# Crystals of space group Cm: effective electron mass and effective hole mass

For this part of the report we calculated the effective electron mass and effective hole mass of 13 crystals of space group Cm using PBE in SIESTA 5.4.2, and the results are collected in the table. Before these calculations, the crystal structures had been relaxed with PBEsol. The mean atomic mass column is simply worked out from each formula.

```
crystal      electron mass (mₑ)  mean atomic mass (u)  hole mass (mₑ)
NbVO5                     1.202                 31.98            2.04
HfTiPb2N4                 0.439                 87.10            0.73
YSc2Ga3N6                 0.436                 39.34            0.69
Hf2Si3GeN8                0.357                 44.71            0.96
Si5PbC6                   0.318                 34.97            0.52
Si5SnC6                   0.301                 27.60            0.54
Si5GeC6                   0.300                 23.76            0.48
Si8Sn3C                   0.277                 49.40            0.27
Al5Ga3N8                  0.275                 28.51            0.63
Al5In3N8                  0.229                 36.96            0.62
Ga5InP6                   0.151                 54.11            0.20
Ga3In2As3P2               0.044                 72.55            0.10
AlGa4SbAs4                0.043                 72.73            0.11
```

Crystals with a larger effective hole mass mostly also have a larger effective electron mass. This does not hold for Al5Ga3N8 and Si5PbC6, though: the effective hole mass of Al5Ga3N8 is larger (0.63 mₑ compared with 0.52 mₑ), yet its effective electron mass is smaller than that of Si5PbC6 (0.275 mₑ compared with 0.318 mₑ). Likewise, for Al5In3N8 and Si5GeC6 the effective hole mass is larger for Al5In3N8 (0.62 mₑ against 0.48 mₑ), but the effective electron mass does not go along with it: 0.229 mₑ for Al5In3N8 is smaller than 0.300 mₑ for Si5GeC6.